**Computed minimum optical phonon frequency, density and band gap of crystals of space group P-4m2**

I ran PBE+D3(BJ) calculations in GPAW 26.7.0 for 10 crystals of space group P-4m2, and the table gives the resulting minimum optical phonon frequency, density and band gap.

<table>
<tr><th>crystal</th><th>min. optical phonon at Γ (cm⁻¹)</th><th>density (g/cm³)</th><th>band gap (eV)</th></tr>
<tr><td>InBN2</td><td>243.56</td><td>6.4</td><td>0.773</td></tr>
<tr><td>GaAlP2</td><td>116.38</td><td>3.2</td><td>1.607</td></tr>
<tr><td>GaAlAs2</td><td>80.73</td><td>4.5</td><td>1.067</td></tr>
<tr><td>Zn2SeS</td><td>75.25</td><td>4.8</td><td>1.646</td></tr>
<tr><td>GaAlSb2</td><td>54.54</td><td>4.9</td><td>0.490</td></tr>
<tr><td>InCuSe2</td><td>46.63</td><td>5.7</td><td>0.000</td></tr>
<tr><td>AlGaBi2</td><td>31.65</td><td>6.7</td><td>0.000</td></tr>
<tr><td>ZnHgI4</td><td>13.85</td><td>5.6</td><td>1.585</td></tr>
<tr><td>CdHgCl4</td><td>13.48</td><td>4.8</td><td>1.969</td></tr>
<tr><td>CdHgI2Br2</td><td>13.15</td><td>5.5</td><td>1.269</td></tr>
</table>

The density ranges from 3.2 g/cm³ for GaAlP2 to 6.7 g/cm³ for AlGaBi2. There is a general tendency for the density to be lower in crystals whose band gap is larger, with some departures. This does not hold for ZnHgI4 and GaAlAs2. Although the band gap of ZnHgI4 is larger (1.585 eV compared with 1.067 eV), its density is higher (5.6 g/cm³ compared with 4.5 g/cm³).